Below are the density and volume per atom for 17 crystals that contain niobium, calculated with PET-OMAD-S as implemented in UPET 0.3.1. The mean atomic mass given in the table is derived from the formula alone.

```
crystal,structure,density (g/cm³),mean atomic mass (u),volume per atom (Å³)
Ti2Nb2C3N,I4/mmm,6.641,41,10.36
NbSi2B,R3m,4.922,40,13.49
TiTaNb2C2,P3m1,8.986,73,13.51
Nb3B4,Immm,7.413,46,10.30
TaNbN2,Pmma,12.005,75,10.44
Nb2InC,P6_3/mmc,8.370,78,15.51
NbAg2Rh,P4/mmm,10.639,103,16.06
TaNb2N3,C2/m,10.761,68,10.51
BaNbO3,cubic perovskite,6.804,56,13.58
NbW2Mo,P2/m,14.438,139,16.00
Ta2NbWO8,P2/m,9.227,64,11.50
HfNb,CsCl type,11.730,136,19.21
Ta3Nb2VN6,P-6,10.945,72,10.92
Ti4Nb3Al9,P4/mmm,4.635,45,15.96
Nb2Se3,P2_1/m,7.146,85,19.65
ZrHf2Nb2N5,Immm,10.526,70,11.11
NaNbO3,P4/mbm,4.580,33,11.88
```

As a rough rule in this table, the density is higher for crystals whose mean atomic mass is higher, although not every pair follows it. One pair that goes against the trend is Nb2Se3 and TaNb2N3. The mean atomic mass is 85 u for Nb2Se3 and 68 u for TaNb2N3, while the density is 7.146 g/cm³ and 10.761 g/cm³, so the density of Nb2Se3 is lower despite its higher mean atomic mass. Compared with TaNb2N3, the crystal Nb2Se3 has heavier atoms, yet it is less dense. This comes down to volume: Nb2Se3 has 19.65 Å³ per atom and TaNb2N3 has 10.51 Å³, and because density is mean atomic mass divided by volume per atom, the larger volume more than makes up for the heavier atoms. Averaged over the 3 entries that contain titanium, the density is 6.754 g/cm³, while the remaining crystals average 9.250 g/cm³. The density is highest for NbW2Mo, at 14.438 g/cm³, and lowest for NaNbO3, at 4.580 g/cm³.